The table below gives the density and mean nearest-neighbour distance of 7 crystals of space group R3m, calculated with PBEsol in VASP.

```json
[
  {"crystal": "TaC", "density (g/cm³)": 11.643, "mean nearest-neighbour distance (Å)": 2.07},
  {"crystal": "Hf3TiC3N", "density (g/cm³)": 11.440, "mean nearest-neighbour distance (Å)": 2.23},
  {"crystal": "Si3Pb7", "density (g/cm³)": 7.687, "mean nearest-neighbour distance (Å)": 2.75},
  {"crystal": "ZrAgTeSe", "density (g/cm³)": 7.387, "mean nearest-neighbour distance (Å)": 2.80},
  {"crystal": "InCuAsCl", "density (g/cm³)": 4.862, "mean nearest-neighbour distance (Å)": 2.42},
  {"crystal": "ZnGeAsP", "density (g/cm³)": 4.783, "mean nearest-neighbour distance (Å)": 2.34},
  {"crystal": "Si3GeC4", "density (g/cm³)": 3.902, "mean nearest-neighbour distance (Å)": 1.83}
]
```

In this table the density and the mean nearest-neighbour distance vary without any obvious connection to one another.